### Overview of change in volume per atom, distance to the site's neighbours and density of states near the Fermi level in point defects in crystals that contain calcium

The table below lists the change in volume per atom, distance to the site's neighbours and density of states near the Fermi level of 12 point defects in crystals that contain calcium, all calculated with PBEsol in Quantum ESPRESSO.

| crystal | crystal structure | defect | change in volume (%) | mean distance to neighbours (Å) | DOS within 0.4 eV of the Fermi level (states/eV per atom) |
|---|---|---|---|---|---|
| CaSi | Cmcm | Sc-doped, cell of 32 atoms | −1.765 | 3.3708 | 0.46 |
| CaHg | CsCl type | In-doped, cell of 32 atoms | 0.442 | 3.2601 | 0.58 |
| CaIn2Si2 | P4mm | 25% La | 0.875 | 3.2495 | 0.21 |
| CaPtSi3 | I4mm | Sc-doped, cell of 25 atoms | −1.133 | 3.2085 | 0.30 |
| CaPd2 | cubic Laves | 25% Hf | −2.553 | 3.1284 | 0.52 |
| Ca2Cd6SiGe | P4mm | 16.7% In | 0.962 | 2.9582 | 0.38 |
| CaNi2 | cubic Laves | Hf-doped, cell of 24 atoms | −1.414 | 2.8879 | 0.77 |
| CaAl2 | cubic Laves | Ge-doped, cell of 24 atoms | −0.581 | 2.8326 | 0.48 |
| Ca2Cu6P5 | I4/mmm | 20% Te | 11.543 | 2.8070 | 0.29 |
| Ca2Ge2Sn | P4/mbm | 12.5% Sb | 2.813 | 2.6593 | 0.36 |
| Ca2N | R-3m | 14.3% C | 2.895 | 2.4546 | 0.36 |
| CaN2 | I4/mmm | B-doped, cell of 24 atoms | 2.208 | 1.3059 | 0.43 |

The distance to the site's neighbours is largest for Sc-doped CaSi and smallest for B-doped CaN2, at 3.3708 Å and 1.3059 Å respectively. There is a general tendency here: where the distance to the site's neighbours is larger, the change in volume per atom is usually smaller. This does not hold for CaIn2Si2 with 25% La and Hf-doped CaNi2. The distance to the site's neighbours of CaIn2Si2 with 25% La is larger (3.2495 Å against 2.8879 Å), but its change in volume per atom of 0.875 % is larger than the −1.414 % of Hf-doped CaNi2.